Let me start with what is in the table: 8 crystals that contain antimony and their formation energy and mean nearest-neighbour distance, each value from a VASP calculation with r2SCAN.

\begin{tabular}{lrr}
\hline
crystal & formation energy (eV/atom) & mean nearest-neighbour distance (Å) \\
\hline
ThSb2 (P4/nmm) & -0.927 & 3.1927 \\
Mg2SbBr (R-3m) & -0.815 & 2.9094 \\
Al3Ga2In5Sb6As4 (Pm) & -0.298 & 2.6193 \\
Al2Ga3Sb5 (C2) & -0.239 & 2.6618 \\
GaHgSbTe (R3m) & -0.206 & 2.6848 \\
AlSb (P4\_2/mnm) & -0.179 & 2.6635 \\
Ta4Fe4BiSb3 (P-43m) & -0.078 & 2.5662 \\
Ni7Sb (Fm-3m) & -0.005 & 2.5418 \\
\hline
\end{tabular}

Of all the crystals here, Ni7Sb gives the highest formation energy, -0.005 eV/atom, and ThSb2 the lowest formation energy, -0.927 eV/atom. On the whole, formation energy and mean nearest-neighbour distance pull in opposite directions, in the sense that crystals whose formation energy is higher mostly have a smaller mean nearest-neighbour distance. Take GaHgSbTe and Al3Ga2In5Sb6As4, though. The formation energy of GaHgSbTe is higher, -0.206 eV/atom to -0.298 eV/atom, but its mean nearest-neighbour distance, at 2.6848 Å, is larger than the 2.6193 Å of Al3Ga2In5Sb6As4.

These are calculations, so they do not show whether every crystal here can be made. A few exist only on paper.